Calculated Fermi velocity and formation energy of crystals that contain copper

For 8 crystals that contain copper, Fermi velocity and formation energy were computed with SIESTA 5.4.2 at the PW91 level and are collected below.

```
crystal,mean Fermi velocity (×10⁵ m/s),formation energy (eV/atom)
CuO (P4_2/mmc),2.978,-0.5898
AlNiCuAu (F-43m),7.817,-0.2121
CuPt (CsCl type),3.152,-0.1122
InNiCuPd (F-43m),6.022,-0.1553
Cu2PtW (P4/mmm),2.776,0.3286
MgCuO2 (R-3m),1.370,-1.5773
NiCu2 (I4/mmm),4.398,0.0271
NiCu (P4/mmm),2.825,0.0661
```

Across these crystals, Fermi velocity does not follow formation energy in any evident way. Across the set, formation energy spans -1.5773 eV/atom (MgCuO2) to 0.3286 eV/atom (Cu2PtW).